This table gives the density of states near the Fermi level and maximum atomic spin moment of 10 films that contain manganese. The figures were calculated, using PBE within VASP.

| crystal | crystal structure | film | DOS within 0.2 eV of the Fermi level (states/eV per atom) | max. spin moment of an atom (μB) |
|---|---|---|---|---|
| MnBi(10-10) | – | 11 Å, Bi at the surface | 0.5 | 3.649 |
| MnPtTe2(10-10) | P-3m1 | 11.1 Å | 0.5 | 4.158 |
| NaMnP(100) | P4/nmm | 9.4 Å | 0.5 | 2.846 |
| MnNi2(110) | – | 8 Å, Ni at the surface | 1.1 | 3.881 |
| NbMn2Al(110) | Heusler | 4.2 Å | 0.8 | 2.251 |
| NbMn(010) | Cmmm | 6.8 Å | 1.0 | 2.255 |
| MnNi3(111) | Cu3Au type | 8.2 Å | 1.1 | 3.651 |
| Mn2Fe3Ni5(101) | – | 10 Å, Mn at the surface | 0.7 | 3.524 |
| MnFe2Co(110) | P4mm | 6.0 Å | 1.4 | 3.295 |
| Mn3P2Te(001) | – | 9 Å, Te at the surface | 0.6 | 2.519 |

The maximum atomic spin moment ranges from 2.251 μB for NbMn2Al(110) up to 4.158 μB for MnPtTe2(10-10). The density of states near the Fermi level and the maximum atomic spin moment show no obvious connection across these crystals. The 3 crystals that contain nickel have a mean maximum atomic spin moment of 3.685 μB, the others a mean of 2.996 μB.